Crystals that contain boron: band gap and effective hole mass

This table lists the band gap and effective hole mass of 10 crystals that contain boron. The values were calculated with r2SCAN+D3(BJ) in GPAW 26.7.0. The calculations did not produce the mean atomic mass. It was worked out from the formula.

```json
[
  {"crystal": "AlB3PN3", "structure": "P3m1", "band gap (eV)": 0.917, "hole mass (mₑ)": 0.250, "mean atomic mass (u)": 16.6},
  {"crystal": "B3AsP2", "structure": "I-4m2", "band gap (eV)": 1.238, "hole mass (mₑ)": 0.250, "mean atomic mass (u)": 28.2},
  {"crystal": "AlBSbAs", "structure": "R3m", "band gap (eV)": 0.920, "hole mass (mₑ)": 0.222, "mean atomic mass (u)": 58.6},
  {"crystal": "Na3BSe2S", "structure": "Cc", "band gap (eV)": 2.576, "hole mass (mₑ)": 1.731, "mean atomic mass (u)": 38.5},
  {"crystal": "Al2BAs2P", "structure": "I-4m2", "band gap (eV)": 1.091, "hole mass (mₑ)": 0.281, "mean atomic mass (u)": 40.9},
  {"crystal": "Na6B2Se5S", "structure": "P1", "band gap (eV)": 2.453, "hole mass (mₑ)": 1.488, "mean atomic mass (u)": 41.9},
  {"crystal": "GaB3P4", "structure": "P-43m", "band gap (eV)": 0.564, "hole mass (mₑ)": 0.241, "mean atomic mass (u)": 28.3},
  {"crystal": "Ga3BP4", "structure": "P-43m", "band gap (eV)": 1.373, "hole mass (mₑ)": 0.306, "mean atomic mass (u)": 43.0},
  {"crystal": "B2PN", "structure": "P-6m2", "band gap (eV)": 0.577, "hole mass (mₑ)": 0.118, "mean atomic mass (u)": 16.7},
  {"crystal": "AlB3P4", "structure": "Cm", "band gap (eV)": 0.692, "hole mass (mₑ)": 0.326, "mean atomic mass (u)": 22.9}
]
```

The columns for band gap and effective hole mass show a trend. The effective hole mass mostly increases as the band gap increases. The trend does not hold for B3AsP2 and AlB3P4. B3AsP2 has a band gap of 1.238 eV, while AlB3P4 has 0.692 eV. However, B3AsP2 has an effective hole mass of 0.250 mₑ, which is smaller than the 0.326 mₑ of AlB3P4. The mean band gap differs between two groups. It is 0.922 eV for the 7 crystals that contain phosphorus. It is 1.983 eV for the others. Among these crystals, the band gap is largest for Na3BSe2S, with 2.576 eV. It is smallest for GaB3P4, with 0.564 eV.

Not every crystal here has been made. Some exist only on paper. The calculations do not tell us which ones can be made.